## Computed bulk modulus and shear modulus for crystals that contain caesium

Here we collect bulk modulus and shear modulus of 17 crystals that contain caesium, each value calculated with PBEsol using VASP.

| crystal | structure | bulk modulus (GPa) | shear modulus (GPa) |
|---|---|---|---|
| Cs2CuAuO2 | C2/m | 19.9 | 6.1 |
| CsCdCO3F | P-6m2 | 60.2 | 19.1 |
| CsSnF3 | cubic perovskite | 47.9 | 17.8 |
| Cs3RbH4 | Pm-3m | 10.7 | 7.8 |
| CsZnBi | P4/nmm | 15.7 | 9.5 |
| CsRbCu2O4 | Amm2 | 34.6 | 13.1 |
| CsBr | CsCl type | 15.8 | 9.5 |
| Cs3KCl4 | Pm-3m | 15.3 | 7.1 |
| CsRbPdC2 | P3m1 | 33.8 | 13.5 |
| CsRbLiInCl6 | F-43m | 24.4 | 13.3 |
| Cs4ZnCl6 | Im-3m | 12.3 | 7.8 |
| CsAuO | I4/mmm | 26.4 | 9.9 |
| CsScBrCl2 | P4/mmm | 36.8 | 19.9 |
| CsBa3 | Fm-3m | 6.3 | 2.6 |
| Cs2BrCl | P-3m1 | 13.6 | 6.2 |
| Cs3Rb2I3Br2 | I4/mmm | 11.1 | 5.2 |
| Cs2CuBiF6 | P4/mmm | 29.2 | 14.6 |

Among these crystals, CsCdCO3F shows the highest bulk modulus (60.2 GPa), while CsBa3 shows the lowest (6.3 GPa). The shear modulus and the bulk modulus tend to rise together here: a higher shear modulus usually comes with a higher bulk modulus. Cs3RbH4 and Cs2CuAuO2 do not fit the tendency. With the higher shear modulus (7.8 GPa against 6.1 GPa), Cs3RbH4 still has the lower bulk modulus (10.7 GPa against 19.9 GPa).